### Computed data for silicon-doped crystals: change in volume per atom, maximum gap near the Fermi level and substitution energy

The table lists the calculated change in volume per atom, maximum gap near the Fermi level and substitution energy of 8 silicon-doped crystals, obtained with PBE in GPAW.

| crystal | crystal structure | defect | change in volume (%) | max. gap near the Fermi level (eV) | substitution energy (eV) |
|---|---|---|---|---|---|
| CaMgF4 | P4/mmm | Si-doped, cell of 24 atoms | -0.71 | 4.4 | 6.86 |
| GaF3 | R-3c | Si-doped, cell of 32 atoms | 2.08 | 4.1 | -0.20 |
| Al5GaAs6 | Cm | Si-doped, cell of 36 atoms | 0.04 | 1.0 | 1.87 |
| GaAlAs2 | Pmn2_1 | Si-doped, cell of 32 atoms | 0.17 | 0.7 | 1.73 |
| Li2Zn2AsP | R3m | Si-doped, +1.2% biaxial strain in the (0001) plane, cell of 24 atoms | 0.14 | 0.6 | 1.63 |
| AlInAsP | P3m1 | Si-doped, cell of 36 atoms | -0.35 | 0.6 | 1.44 |
| Ga3AlAs4 | P3m1 | Si-doped, cell of 32 atoms | 0.24 | 0.3 | 1.54 |
| RbGa3 | I-4m2 | Si-doped, cell of 24 atoms | 0.18 | 0.2 | 0.71 |

Where the change in volume per atom is larger, the substitution energy is mostly lower. Against this tendency, Si-doped GaAlAs2 has a larger change in volume per atom than Si-doped AlInAsP (0.17 % and -0.35 %) and still a higher substitution energy (1.73 eV and 1.44 eV). The 5 crystals that contain gallium have a mean substitution energy of 1.13 eV, the others one of 3.31 eV. Energies are reported for neutral defects, taking the pure elements as the source and sink of atoms.